**The transverse speed of sound and elastic constant C12 of crystals of space group R-3m**

Here we collect calculated values of the transverse speed of sound and elastic constant C12 for 6 crystals of space group R-3m. Every value comes from PET-OMat-S calculations run in UPET.

| crystal | transverse speed of sound (km/s) | C12 (GPa) |
|---|---|---|
| Li6ScPb | 1.64 | 11.87 |
| GeSn4Te5 | 1.87 | 18.21 |
| CeY | 1.91 | 10.91 |
| Rh4SnAs | 2.04 | 141.76 |
| Co2Ni2Pd | 3.05 | 126.11 |
| Zr2Hf2VN5 | 3.75 | 146.45 |

- The transverse speed of sound and the elastic constant C12 tend to rise together: a higher transverse speed of sound mostly goes with a higher elastic constant C12.
- One case running against this is CeY, whose transverse speed of sound (1.91 km/s) exceeds that of Li6ScPb (1.64 km/s) while its elastic constant C12 (10.91 GPa) is lower than that of Li6ScPb (11.87 GPa).
- The transverse speed of sound ranges from 1.64 km/s for Li6ScPb up to 3.75 km/s for Zr2Hf2VN5.